### Results for crystals of space group P2_1: effective electron mass, minimum direct gap, lattice parameter b and mean nearest-neighbour distance

For each of 6 crystals of space group P2_1, we calculated the effective electron mass, minimum direct gap, lattice parameter b and mean nearest-neighbour distance with PBE, using SIESTA, and the results are collected in the table below.

```
crystal   electron mass (mₑ)  minimum direct gap (eV)   b (Å)  mean nearest-neighbour distance (Å)
SiCO4                   0.85                     6.53  7.5036                               1.4328
ZnCd3Se4                0.08                     0.81  6.9571                               2.5737
YAlInN3                 0.39                     2.18  5.4164                               2.0203
ScAlInN3                0.48                     2.64  5.3528                               1.9924
AlGaO3                  0.41                     3.16  5.0565                               1.7647
AlInBN3                 0.37                     2.49  4.9004                               1.7510
```

Of all the crystals in the table, SiCO4 has the largest effective electron mass, at 0.85 mₑ, and ZnCd3Se4 the smallest effective electron mass, at 0.08 mₑ. A larger effective electron mass and a larger minimum direct gap tend to go together in these crystals, even if not every crystal fits the pattern. YAlInN3 and AlInBN3 are an example that does not fit. Although the effective electron mass of YAlInN3 is larger (0.39 mₑ, versus 0.37 mₑ for AlInBN3), its minimum direct gap is smaller (2.18 eV, versus 2.49 eV).